We calculated maximum shift of a host atom, defect formation energy, gap between filled and empty levels and outward shift of the neighbours for 7 point defects in crystals that contain tellurium. The runs used PBE+D3(BJ) in VASP 6.6.1. Results are in the table.

```
crystal      crystal structure                                                                       defect  max. shift of a host atom (Å)  defect formation energy (eV)  gap between filled and empty levels (eV)  mean outward shift of neighbours (Å)
BiSb5Te6Se3                 Cm                            Te-on-Sb antisite (site 2 of 5), cell of 30 atoms                          0.142                         0.903                                      0.00                                   0.0
Sb2Te3                    R-3m  Te-on-Sb antisite, −1% biaxial strain in the (0001) plane, cell of 35 atoms                          0.077                         1.071                                      0.00                                   0.0
BiSb3Te4Se2                R3m                            Se-on-Sb antisite (site 3 of 3), cell of 30 atoms                          0.187                         1.223                                      0.00                                   0.0
BiSb3Te3S3                  Cm                                   S vacancy (next to 2 Bi), cell of 29 atoms                          0.145                         1.401                                      0.15                                  -0.1
Bi3SbTe5S                   Pm                                   Te vacancy (site 5 of 5), cell of 29 atoms                          0.359                         1.456                                      0.25                                  -0.1
GaInTeSe                 P-6m2                                                 Se vacancy, cell of 31 atoms                          0.821                         2.463                                      0.24                                   0.8
W4TeSe7                     Pm                                   Se vacancy (site 4 of 7), cell of 23 atoms                          0.118                         3.323                                      0.43                                  -0.1
```

Sorting by gap between filled and empty levels roughly sorts by defect formation energy too. A larger gap between filled and empty levels mostly means a higher defect formation energy. The Te vacancy in Bi3SbTe5S and the Se vacancy in GaInTeSe go against this. The Te vacancy in Bi3SbTe5S has the larger gap between filled and empty levels (0.25 eV against 0.24 eV), yet its defect formation energy is lower: 1.456 eV against 2.463 eV.